### Crystals of space group P3m1: calculated band gaps

For 11 crystals of space group P3m1, the table reports band gaps as obtained from calculations with MGGAC. These calculations were carried out in VASP 6.6.1. The crystal structures were relaxed beforehand with r2SCAN. The mean atomic mass is included for reference. It is obtained from the formula rather than computed.

| crystal | band gap (eV) | mean atomic mass (u) |
|---|---|---|
| GaAgTe2 | 0.00 | 108 |
| CoNi2W2Si4 | 0.00 | 73 |
| In6AsPN4 | 0.00 | 71 |
| AgGaS2 | 1.69 | 60 |
| Nb2CoNi2Si4 | 0.00 | 53 |
| V2CoNi2Si4 | 0.00 | 43 |
| Al3InN4 | 2.03 | 31 |
| Al5InN6 | 2.04 | 28 |
| GaAl3N4 | 4.31 | 26 |
| Si3GeC4 | 2.54 | 26 |
| ScAl3N4 | 3.54 | 23 |

Crystals with a larger band gap tend to have a lower mean atomic mass. The trend does not hold for AgGaS2 relative to V2CoNi2Si4. The band gap is larger for AgGaS2 (1.69 eV) than for V2CoNi2Si4 (0.00 eV). The mean atomic mass of AgGaS2 (60 u) is nonetheless higher than that of V2CoNi2Si4 (43 u). A mean band gap of 2.98 eV is found for the 4 crystals that contain aluminium. The other crystals give a mean of 0.60 eV.